### Volumes per atom of crystals that contain indium

This table lists the volumes per atom of 13 crystals that contain indium. The values were calculated with PBE in CP2K. The calculations did not produce the mean atomic mass. It was worked out from the formula.

| crystal | structure | volume per atom (Å³) | mean atomic mass (u) |
|---|---|---|---|
| Al2InBN4 | P3m1 | 10.8 | 29.45 |
| CaAl8InCo2 | Cmmm | 18.3 | 40.72 |
| ScInO3 | R32 | 12.7 | 41.55 |
| AlGa2In2N5 | I-4m2 | 13.2 | 46.61 |
| AlInB10As12 | Cm | 15.9 | 47.87 |
| GaIn3N4 | Cm | 15.1 | 58.78 |
| Al3In2 | P-1 | 21.5 | 62.12 |
| GaInAsN | R3m | 20.0 | 68.37 |
| Ga2In3SbAsP3 | Pm | 26.9 | 77.35 |
| GaInCu2Se4 | Aem2 | 24.4 | 78.44 |
| In3SbAsP | Cm | 30.9 | 95.35 |
| In4SbAs3 | P3m1 | 31.6 | 100.73 |
| In3CuAg2Sn2 | Pm | 23.8 | 107.65 |

Crystals with a larger volume per atom tend to have a higher mean atomic mass as well. This is a general trend and not a strict rule. One exception can be seen when CaAl8InCo2 is compared with AlGa2In2N5. CaAl8InCo2 has the larger volume per atom, 18.3 Å³ against 13.2 Å³. But its mean atomic mass is lower, 40.72 u against 46.61 u. The 3 crystals that contain antimony have a mean volume per atom of 29.8 Å³. The other crystals have a mean volume per atom of 17.6 Å³. Calculations of this kind do not show whether all of these crystals can be made. Some of them exist only on paper.